The table lists mean nearest-neighbour distance and surface energy for 15 films that contain oxygen, calculated with MACE-MPA-0 in MACE.

```
crystal          crystal structure    film  mean nearest-neighbour distance (Å)  surface energy (J/m²)
AgReO4(001)                 I4_1/a   5.8 Å                                1.860                   0.21
TiIrO4(010)                   Cmmm   6.5 Å                                1.927                   0.57
TiGeO4(010)                   Cmmm   6.4 Å                                1.858                   0.58
Ca2CuCl2O2(100)             I4/mmm   7.6 Å                                2.307                   0.61
LiTiO2(100)               I4_1/amd   6.1 Å                                2.010                   0.72
SnO2(100)                     I4/m  10.7 Å                                2.066                   0.76
HfNbO4(100)                P-42_1m   9.6 Å                                1.976                   0.88
Mg2ZnCdO4(010)                  Cm   6.7 Å                                1.967                   0.98
NbNO(110)                   I4_1md   5.6 Å                                1.911                   1.09
In2O3(0001)                   R-3c   4.9 Å                                2.055                   1.15
HfSiO4(110)               I4_1/amd   9.3 Å                                1.725                   1.22
Al4GeO8(001)                  C2/m  22.9 Å                                1.806                   1.27
YScO3(11-20)                  P3m1   5.3 Å                                2.064                   1.32
TiSnO4(100)                 Pmn2_1   7.7 Å                                1.931                   1.55
Ti2O(10-10)              CdI2 type  12.9 Å                                2.112                   2.07
```

In this set, the surface energy does not follow the mean nearest-neighbour distance in any clear way. The mean nearest-neighbour distance spans 1.725 Å (HfSiO4(110)) to 2.307 Å (Ca2CuCl2O2(100)). The mean nearest-neighbour distance of TiIrO4(010) is 1.927 Å, that of TiSnO4(100) is 1.931 Å, nearly the same. The surface energy is 0.57 J/m² for TiIrO4(010) but 1.55 J/m² for TiSnO4(100).